Listed here are 12 crystals of space group Amm2 that contain oxygen, each with its density, band gap, lattice parameter b and lattice parameter a as calculated in SIESTA 5.4.2 at the LDA+U level.

\begin{tabular}{lrrrr}
\hline
crystal & density (g/cm³) & band gap (eV) & b (Å) & a (Å) \\
\hline
Ba2TiSnO6 & 6.786 & 1.940 & 5.72 & 8.04 \\
TiSnPb2O6 & 8.717 & 2.064 & 5.67 & 7.93 \\
HfTiSn2O6 & 7.168 & 1.976 & 5.68 & 7.85 \\
Ca2TiSnO6 & 4.651 & 2.722 & 5.55 & 7.80 \\
HfTiGe2O6 & 6.156 & 2.457 & 5.60 & 7.70 \\
CrW2MoO12 & 5.598 & 0.277 & 7.37 & 7.33 \\
Li8SnPbO8 & 4.495 & 1.774 & 8.21 & 6.42 \\
Li8ZrSnO8 & 3.538 & 3.237 & 8.12 & 6.33 \\
Mg2CrMoO8 & 3.710 & 2.793 & 5.59 & 6.26 \\
Li8TiSnO8 & 3.239 & 3.405 & 7.99 & 6.19 \\
Li8GeSnO8 & 3.523 & 3.216 & 7.93 & 6.16 \\
Li8SiSnO8 & 3.212 & 3.382 & 7.79 & 6.06 \\
\hline
\end{tabular}

Li8TiSnO8 shows the largest band gap in this set, 3.405 eV, and CrW2MoO12 the smallest, 0.277 eV. Sorting the table by band gap shows the density mostly falling, so crystals with a larger band gap usually have a lower density.

TiSnPb2O6 and CrW2MoO12 break the pattern: TiSnPb2O6 has the larger band gap of the two (2.064 eV versus 0.277 eV), and still its density (8.717 g/cm³) is higher than that of CrW2MoO12 (5.598 g/cm³). Likewise, HfTiGe2O6 has a larger band gap than Li8SnPbO8, with 2.457 eV against 1.774 eV, and still its density of 6.156 g/cm³ is higher than the 4.495 g/cm³ found for Li8SnPbO8. The 5 crystals that contain lithium have a mean band gap of 3.003 eV, while the others average 2.033 eV.